# Crystals of space group P-6m2 that contain phosphorus: formation energy and mean nearest-neighbour distance

Here are the formation energy and mean nearest-neighbour distance of 16 crystals of space group P-6m2 that contain phosphorus, as obtained from PBEsol calculations with VASP. The mean atomic mass follows from the formula alone and was not computed. These results do not establish that all the crystals can be made, and some of them have only been described on paper.

| crystal | mean atomic mass (u) | formation energy (eV/atom) | mean nearest-neighbour distance (Å) |
|---|---|---|---|
| In7P | 104.34 | 0.11 | 3.1906 |
| ScTaSbP | 94.66 | -0.84 | 2.5942 |
| Lu4P2O3 | 89.98 | -2.53 | 2.3378 |
| AlInSn4P2 | 84.82 | 0.04 | 2.8032 |
| Zn3TlAs2P | 83.05 | 0.00 | 2.4851 |
| Rb4PBr | 75.46 | -0.66 | 3.3680 |
| Rb4PCl | 68.05 | -0.69 | 3.3343 |
| Rb4PF | 65.31 | -0.81 | 3.2766 |
| Zn3AsP | 60.41 | -0.08 | 2.3735 |
| Cu3AsP | 59.31 | 0.21 | 2.2477 |
| Ca2Cu2AsP | 52.19 | -0.85 | 2.5758 |
| Na6BiP | 47.24 | -0.33 | 2.9460 |
| K2Be2AsP | 33.69 | -0.39 | 2.5779 |
| ScAl2P3 | 31.97 | -0.71 | 2.5258 |
| KNa5P2 | 27.00 | -0.26 | 2.8803 |
| Na6PN | 22.87 | 0.02 | 2.6413 |

Sorting by mean nearest-neighbour distance does not put the mean atomic mass in any recognizable order. Compare ScTaSbP and Ca2Cu2AsP: almost equal in mean nearest-neighbour distance (2.5942 Å vs. 2.5758 Å), yet the mean atomic mass differs clearly (94.66 u vs. 52.19 u).